Below are effective electron mass and band gap of 9 crystals that contain oxygen. All values were calculated with RPBE using SIESTA 5.4.2.

```
crystal                    electron mass (mₑ)  band gap (eV)
SiO2 (C222_1)                           6.789          6.074
KHf2BiO6 (Pmm2)                         1.299          2.911
Ba2I2O (Cmmm)                           0.719          2.894
K2TaNbO6 (R3m)                          0.790          2.398
BaSrHf2O6 (P4/mmm)                      0.490          3.610
Mg2C2S3O3 (C2)                          2.514          2.415
Li2CO3 (C2/m)                           2.041          4.462
VAlCd4O8 (P2/m)                         0.481          0.508
HfPbO3 (cubic perovskite)               0.284          2.385
```

Of all entries, SiO2 reaches the largest band gap (6.074 eV), while VAlCd4O8 has the smallest (0.508 eV). Where the effective electron mass is larger, the band gap is usually larger too. Counterexample: Mg2C2S3O3, effective electron mass 2.514 mₑ, band gap 2.415 eV, against BaSrHf2O6, effective electron mass 0.490 mₑ, band gap 3.610 eV. The effective electron mass is larger for Mg2C2S3O3, the band gap smaller. A pair close in effective electron mass is BaSrHf2O6 and VAlCd4O8 (0.490 mₑ, 0.481 mₑ). Their band gaps are 3.610 eV and 0.508 eV.